Calculated values of density, volume per atom and formation energy for a set of crystals of three elements

The table below lists the density, volume per atom and formation energy of 10 crystals of three elements, all calculated with MACE-MPA-0 in MACE.

| crystal | density (g/cm³) | volume per atom (Å³) | formation energy (eV/atom) |
|---|---|---|---|
| AlNi6Si (P4/mmm) | 7.7 | 11.04 | -0.441 |
| YCo2Ge2 (I4/mmm) | 7.3 | 15.97 | -0.618 |
| ZrHf3Se8 (P-4m2) | 7.2 | 24.11 | -1.013 |
| Zr6CN5 (C2/m) | 7.1 | 12.35 | -1.635 |
| Nb3VN5 (Cm) | 6.7 | 10.95 | -0.943 |
| CsAg3S2 (C2/m) | 5.7 | 25.31 | -0.398 |
| RbTe2O6 (Fd-3m) | 5.0 | 16.26 | -1.359 |
| TiGeO4 (I-4m2) | 4.5 | 11.41 | -2.455 |
| La3YCl12 (P-6) | 3.6 | 26.67 | -2.512 |
| Si3SnO8 (P-4m2) | 2.3 | 19.75 | -2.526 |

The formation energy spans from -2.526 eV/atom for Si3SnO8 up to -0.398 eV/atom for CsAg3S2. As a rule of thumb for this set, the higher the formation energy, the higher the density, with some exceptions. An example that goes the other way: the formation energy of CsAg3S2 (-0.398 eV/atom) is higher than that of ZrHf3Se8 (-1.013 eV/atom), and still CsAg3S2 has a lower density, 5.7 g/cm³ compared with 7.2 g/cm³.